**A table of Young's modulus, Poisson's ratio and transverse speed of sound for crystals that contain zirconium**

Here we look at 18 crystals that contain zirconium. For each one, the table gives the Young's modulus, Poisson's ratio and transverse speed of sound as calculated with PET-MAD-S 1.6 using UPET 0.3.1.

| crystal | structure | Young's modulus (GPa) | Poisson's ratio | transverse speed of sound (km/s) |
|---|---|---|---|---|
| Zr2HfMoF12 | R-3m | 81.2 | 0.34 | 2.8 |
| ZrAg | P4/nmm | 111.6 | 0.31 | 2.3 |
| ZrHf2N4 | spinel | 261.3 | 0.31 | 3.3 |
| Zr3TiN2 | Pm | 216.1 | 0.28 | 3.6 |
| ZrNb2CN2 | I4/mmm | 326.5 | 0.27 | 4.1 |
| Zr2Nb2CN3 | R-3m | 338.6 | 0.27 | 4.2 |
| Zr2Nb3C2N3 | I4mm | 336.4 | 0.26 | 4.2 |
| ZrSnSe4 | Imma | 53.7 | 0.26 | 2.0 |
| ZrHfVN3 | P-3m1 | 344.5 | 0.26 | 3.8 |
| ZrAlB4 | Pmmm | 266.7 | 0.25 | 4.8 |
| Zr4Te3SeS4 | R3m | 56.0 | 0.25 | 2.2 |
| ZrAlAg | Imma | 167.5 | 0.25 | 3.1 |
| ZrTi2SnS8 | C2/m | 73.3 | 0.24 | 2.9 |
| Zr2HfN3 | C2/m | 328.2 | 0.24 | 3.8 |
| Zr2HfTiSi4 | P2_1 | 222.2 | 0.22 | 3.8 |
| Zr3TaC4 | Pm-3m | 380.1 | 0.21 | 4.3 |
| Zr3HfSi8 | P-1 | 224.7 | 0.20 | 4.1 |
| ZrHfN2 | P3m1 | 412.8 | 0.19 | 4.1 |

The highest Young's modulus belongs to ZrHfN2, at 412.8 GPa. At the other end sits ZrSnSe4, whose Young's modulus of 53.7 GPa is the lowest in the table. One trend stands out: when the Young's modulus is higher, the transverse speed of sound is in most cases higher too. Exceptions do occur, such as ZrHfVN3 compared with ZrAlB4. With 344.5 GPa against 266.7 GPa, ZrHfVN3 has the higher Young's modulus, but its transverse speed of sound (3.8 km/s) is lower than that of ZrAlB4 (4.8 km/s). Of the crystals listed, 8 contain nitrogen. Their mean Young's modulus is 320.6 GPa, while the others have a mean of 163.7 GPa.